### Band gap, ionisation energy and electron affinity calculated for films with (100) faces

The following table contains band gap, ionisation energy and electron affinity for 7 films with (100) faces. The values were calculated with VASP at the LAK level. The crystal structures were relaxed beforehand with LDA.

| crystal | crystal structure | film | band gap (eV) | ionisation energy (eV) | electron affinity (eV) |
|---|---|---|---|---|---|
| HfSnO4(100) | Cmmm | 13.4 Å | 2.2 | 7.8 | 5.6 |
| ZrSi3O8(100) | Cmmm | 8.9 Å | 2.7 | 7.1 | 4.3 |
| PbClF(100) | P4/nmm | 10.0 Å | 4.1 | 6.6 | 2.4 |
| Ag2Se(100) | Cmcm | 4.5 Å | 2.1 | 5.6 | 3.5 |
| GaIn2As3(100) | I-4m2 | 8.3 Å | 1.3 | 5.1 | 3.8 |
| Al2InSb2As(100) | I-4m2 | 8.6 Å | 0.9 | 4.9 | 3.9 |
| IrSbS(100) | Pmn2_1 | 3.8 Å | 0.3 | 4.8 | 4.4 |

Where the ionisation energy is higher, the band gap is, as a rule, larger too. Against this trend, the band gap of HfSnO4(100) (2.2 eV) is smaller than that of PbClF(100) (4.1 eV), even though the ionisation energy of HfSnO4(100) (7.8 eV) is higher than that of PbClF(100) (6.6 eV). The highest ionisation energy in the table is found for HfSnO4(100) (7.8 eV), the lowest for IrSbS(100) (4.8 eV).